**Table of mean nearest-neighbour distance and surface energy for films that contain silver**

This table collects calculated mean nearest-neighbour distance and surface energy for 10 films that contain silver. The method throughout is PBE, and the program is VASP.

| crystal | crystal structure | film | mean nearest-neighbour distance (Å) | surface energy (J/m²) |
|---|---|---|---|---|
| Hf2Ag(100) | I4/mmm | 6.4 Å | 2.9806 | 1.795 |
| In2Ag(101) | I4/mcm | 11.2 Å | 2.9232 | 0.440 |
| MgAgSb(100) | P4/nmm | 4.5 Å | 2.8532 | 0.359 |
| InAgAu3(11-20) | P3m1 | 9.2 Å | 2.7885 | 0.619 |
| CaAgP(10-10) | P-62m | 12.2 Å | 2.7154 | 0.940 |
| LiAg(10-10) | R-3m | 6.8 Å | 2.6762 | 0.611 |
| Al2CuAg(11-20) | R3m | 4.3 Å | 2.5379 | 1.021 |
| Ag3BrCl2(100) | Immm | 4.0 Å | 2.5074 | 0.068 |
| MgNi2AgGe2(100) | Pmn2_1 | 8.1 Å | 2.4709 | 1.058 |
| RhAgO2(11-20) | R-3m | 9.3 Å | 2.0470 | 1.200 |

The mean nearest-neighbour distance does not follow the surface energy in any clear way across the crystals listed. The largest mean nearest-neighbour distance in the table belongs to Hf2Ag(100) (2.9806 Å). The smallest mean nearest-neighbour distance belongs to RhAgO2(11-20) (2.0470 Å).